Work function and surface energy calculated for films that contain bismuth

Calculations with PBE in VASP 6.6.1 give the work function and surface energy of the 13 films that contain bismuth listed in the table below.

| crystal | crystal structure | film | work function (eV) | surface energy (J/m²) |
|---|---|---|---|---|
| ZnBi2O6(001) | P4_2/mnm | 14.9 Å | 6.7 | 1.41 |
| BiSbTe2Se(010) | Cm | 6.4 Å | 4.5 | 0.28 |
| AgBiS(010) | Pnma | 8.8 Å | 4.4 | 0.28 |
| GaNi2Bi(100) | Pmn2_1 | 4.0 Å | 4.3 | 0.98 |
| In2Bi(11-20) | P6_3/mmc | 5.5 Å | 4.2 | 0.26 |
| In2Ni3Bi2(110) | C2/m | 8.0 Å | 4.2 | 0.76 |
| CuBi(11-20) | NiAs type | 8.8 Å | 4.2 | 0.53 |
| MgNiBi(110) | half-Heusler | 8.9 Å | 4.1 | 0.81 |
| Sn3Bi2(0001) | P-3m1 | 21.0 Å | 4.0 | 0.22 |
| HfPdBi(110) | I4mm | 11.9 Å | 3.9 | 0.98 |
| Ni3Bi4(001) | C2/m | 5.5 Å | 3.9 | 0.20 |
| PdPtBiSb(11-20) | P3m1 | 4.3 Å | 3.8 | 0.43 |
| LaBi(001) | rock salt | 16.6 Å | 3.7 | 0.45 |

In this set of crystals, knowing the surface energy tells us little about the work function. The two show no clear connection. Of all the crystals in the table, ZnBi2O6(001) has the highest surface energy, 1.41 J/m², and Ni3Bi4(001) the lowest, 0.20 J/m².